Calculated elastic constant C13 and product of resistivity and mean free path of 12 crystals of space group P4/mmm (PBEsol, the unnamed code).

```
crystal   C13 (GPa)  resistivity × mean free path (×10⁻¹⁶ Ω m²)
PtWMo2        249.1                                       5.686
CuIr2W        231.2                                       5.919
AlGaRu2       169.5                                       5.921
NbCu2Ir       182.5                                       6.967
Pt2WMo        217.2                                       7.475
InNiCu2       122.8                                       7.882
AuPd          173.4                                       9.136
TaW2Mo        182.1                                       9.866
Zr2Hf2C        97.6                                      11.233
NbAl3Ni2      134.9                                      12.122
Al2NiRu       126.3                                      12.174
VWSi2Ge2       87.5                                      21.329
```

- The product of resistivity and mean free path is largest for VWSi2Ge2 (21.329 ×10⁻¹⁶ Ω m²) and smallest for PtWMo2 (5.686 ×10⁻¹⁶ Ω m²).
- As the elastic constant C13 rises, the product of resistivity and mean free path mostly falls.
- The trend does not hold for Pt2WMo and AlGaRu2. Pt2WMo has the higher elastic constant C13, 217.2 GPa against 169.5 GPa, but its product of resistivity and mean free path is larger, 7.475 ×10⁻¹⁶ Ω m² against 5.921 ×10⁻¹⁶ Ω m².